Calculated volume per atom and density of crystals of three elements

The 8 crystals of three elements in the table below are compared by their volume per atom and density, which were computed with the unnamed plane-wave code at the r2SCAN+SOC level. The mean atomic mass is included for comparison, and it is obtained from the chemical formula rather than from the calculations.

| crystal | volume per atom (Å³) | density (g/cm³) | mean atomic mass (u) |
|---|---|---|---|
| Rb2LiAu3 (P-3m1) | 32.1 | 6.6 | 128.13 |
| WMoN2 (Pmm2) | 10.1 | 12.6 | 76.95 |
| TaMoN (P4/nmm) | 12.3 | 13.1 | 96.97 |
| TaAg2Pt2 (Cm) | 16.2 | 16.1 | 157.37 |
| Zr3Ta5N8 (Amm2) | 11.1 | 12.1 | 80.65 |
| Nb2AlC (P6_3/mmc) | 14.5 | 6.4 | 56.20 |
| TaMoC2 (Pmm2) | 10.9 | 11.5 | 75.23 |
| In3Ru2Pb (Pmmm) | 21.6 | 9.7 | 125.63 |

The two ends of the range of volume per atom are Rb2LiAu3, with the largest volume per atom of 32.1 Å³, and WMoN2, with the smallest volume per atom of 10.1 Å³. In most cases, the crystals with a higher mean atomic mass are also the ones whose volume per atom is larger, so the two properties tend to rise together. One exception can be seen when comparing WMoN2 with Nb2AlC. Although WMoN2 has the higher mean atomic mass (76.95 u against 56.20 u), its volume per atom of 10.1 Å³ is smaller than that of Nb2AlC, which is 14.5 Å³. If the table is split into the 3 crystals that contain molybdenum and the others, the mean volume per atom is 11.1 Å³ for the first group and 19.1 Å³ for the second.